**Calculated substitution energy and change in volume per atom for zinc-doped crystals**

For 10 zinc-doped crystals I calculated the substitution energy and change in volume per atom with PET-MAD-S 1.6, using UPET 0.3.1. The results are in the table.

| crystal | crystal structure | defect | substitution energy (eV) | change in volume (%) |
|---|---|---|---|---|
| InI | Cmcm | Zn-doped, cell of 28 atoms | 1.073 | -2.6 |
| Cd3HgS4 | P-43m | Zn-doped, cell of 32 atoms | -1.544 | -1.9 |
| BaAl4 | I4/mmm | Zn-doped, cell of 25 atoms | -0.104 | -0.8 |
| Be4GaRe | F-43m | Zn-doped, cell of 24 atoms | 0.642 | -0.4 |
| BaHg | CsCl type | Zn-doped, cell of 32 atoms | 0.836 | -0.3 |
| Na3InO2 | Pmmm | Zn-doped, cell of 24 atoms | -0.753 | -0.2 |
| Nb3Al8 | C2/m | Zn-doped, cell of 33 atoms | 0.458 | -0.2 |
| TaNbGa6 | P4/mmm | Zn-doped, cell of 32 atoms | 0.005 | -0.1 |
| Ru | hcp | Zn-doped, cell of 36 atoms | -0.061 | -0.1 |
| AlB2 | P6/mmm | Zn-doped, cell of 24 atoms | 0.816 | 0.9 |

Zn-doped AlB2 has the largest change in volume per atom in the table, 0.9 %, and Zn-doped InI has the smallest change in volume per atom, -2.6 %. I see no clear relation between substitution energy and change in volume per atom in this table. Defect energies are for neutral defects, with atoms exchanged with the pure elements.